**Transverse speed of sound and Poisson's ratio for a set of crystals of two elements**

Here we list transverse speed of sound and Poisson's ratio for 7 crystals of two elements. The calculations used PBEsol and were run in the unnamed plane-wave code.

```
crystal  structure  transverse speed of sound (km/s)  Poisson's ratio
MnS      rock salt                             3.121            0.191
TaSi2         Fddd                             3.639            0.231
WMo         P4/mmm                             3.018            0.304
CeO2      fluorite                             3.322            0.317
ThBi     NiAs type                             1.545            0.339
PtSb     NiAs type                             1.656            0.386
InAg5        P-62m                             1.587            0.389
```

- Sorting by transverse speed of sound roughly reverses the order by Poisson's ratio. Crystals with a higher transverse speed of sound mostly have a lower Poisson's ratio.
- The trend does not hold for TaSi2 and MnS. Transverse speed of sound: 3.639 km/s for TaSi2, 3.121 km/s for MnS. Poisson's ratio: 0.231 for TaSi2, 0.191 for MnS. So TaSi2 has the higher transverse speed of sound, but its Poisson's ratio is higher.
- InAg5 has the highest Poisson's ratio in the table, 0.389. MnS has the lowest Poisson's ratio, 0.191.